Calculated change in volume per atom and gap between filled and empty levels for silver-doped crystals that contain sulfur

The following table gives calculated change in volume per atom and gap between filled and empty levels for 7 silver-doped crystals that contain sulfur. The calculations used HSE06 and were carried out with the unnamed plane-wave code.

```
crystal	crystal structure	defect	change in volume (%)	gap between filled and empty levels (eV)
CdCu2GeS4	Pmn2_1	Ag-doped, cell of 32 atoms	-0.6	0.000
CdCu2SiS4	Pmn2_1	Ag-doped, cell of 32 atoms	-0.5	0.000
In2S3	R-3c	Ag-doped, cell of 40 atoms	-0.4	0.791
MgHgS2	Cm	Ag-doped, cell of 32 atoms	0.2	0.000
BaYCuS3	Cmcm	Ag-doped, cell of 36 atoms	0.9	2.196
CuBS2	I-42d	Ag-doped, cell of 40 atoms	1.4	2.776
Cu2SiS3	Cmc2_1	Ag-doped, cell of 36 atoms	1.6	2.509
```

Crystals with a larger change in volume per atom tend to have a larger gap between filled and empty levels as well, although the relation is not strict. One case that departs from this is Ag-doped MgHgS2, whose change in volume per atom of 0.2 % exceeds the -0.4 % of Ag-doped In2S3, while its gap between filled and empty levels of 0.000 eV is smaller than the 0.791 eV of Ag-doped In2S3. The change in volume per atom ranges from -0.6 % for Ag-doped CdCu2GeS4 to 1.6 % for Ag-doped Cu2SiS3.